Calculated with LDA in VASP, the Drude plasma energy and volume per atom of 9 crystals that contain scandium are collected in the table below.

```
crystal  structure  Drude plasma energy (eV)  volume per atom (Å³)
ScRu     CsCl type                      7.72                15.470
ScCu     CsCl type                      5.26                15.994
ScS      rock salt                      6.89                16.660
ScP      rock salt                      3.36                17.659
ScAg     CsCl type                      5.02                18.650
ScSe     rock salt                      6.16                19.142
ScCd     CsCl type                      4.15                20.376
MgSc     CsCl type                      4.24                21.715
ScSb     rock salt                      3.16                23.801
```

Among these crystals, ScRu has the highest Drude plasma energy, at 7.72 eV, while ScSb has the lowest, at 3.16 eV. The Drude plasma energy and the volume per atom tend to move in opposite directions: crystals with a higher Drude plasma energy mostly show a smaller volume per atom. Compare ScSe and ScP. Although the Drude plasma energy of ScSe is higher (6.16 eV against 3.36 eV), its volume per atom (19.142 Å³) is larger than the 17.659 Å³ of ScP.